Table of distance to the site's neighbours and change in volume per atom for point defects in crystals that contain tellurium

Here we look at 10 point defects in crystals that contain tellurium. The table shows their distance to the site's neighbours and change in volume per atom. We calculated these values with r2SCAN, using the unnamed plane-wave code.

```
crystal      crystal structure                      defect  mean distance to neighbours (Å)  change in volume (%)
Mg2CdHgTe4                P3m1  Bi-doped, cell of 32 atoms                            3.105                 2.119
GaInCu2Te4                 I-4  Sn-doped, cell of 32 atoms                            2.917                 2.075
ZnCu2SiTe4               I-42m  Ag-doped, cell of 32 atoms                            2.739                 0.522
MgCd2Hg2Te5              I-4m2  Sb-doped, cell of 30 atoms                            2.739                -0.279
Zn3TeSeS                  P3m1  Cl-doped, cell of 36 atoms                            2.669                 2.360
CuAgHgGeTe4                I-4  Ga-doped, cell of 32 atoms                            2.636                -0.334
ZnTe               zinc blende  Pt-doped, cell of 32 atoms                            2.620                -0.392
HgTe               zinc blende                    6.25% As                            2.576                -1.732
Zn3TeO6                     R3                    16.7% Fe                            2.070                 1.175
Ni3TeO6                     R3   V-doped, cell of 40 atoms                            1.916                -2.227
```

Now compare the change in volume per atom with the distance to the site's neighbours. Crystals with a larger change in volume per atom mostly have a larger distance to the site's neighbours as well. This is a tendency, not a strict rule. Take Zn3TeO6 with 16.7% Fe and Ga-doped CuAgHgGeTe4 as a counterexample. Their change in volume per atom values are 1.175 % and -0.334 %. Their distance to the site's neighbours values are 2.070 Å and 2.636 Å. So Zn3TeO6 with 16.7% Fe has the larger change in volume per atom, but its distance to the site's neighbours is smaller. Which crystal has the largest distance to the site's neighbours? The answer is Bi-doped Mg2CdHgTe4, with 3.105 Å. The smallest distance to the site's neighbours is found for V-doped Ni3TeO6, with 1.916 Å.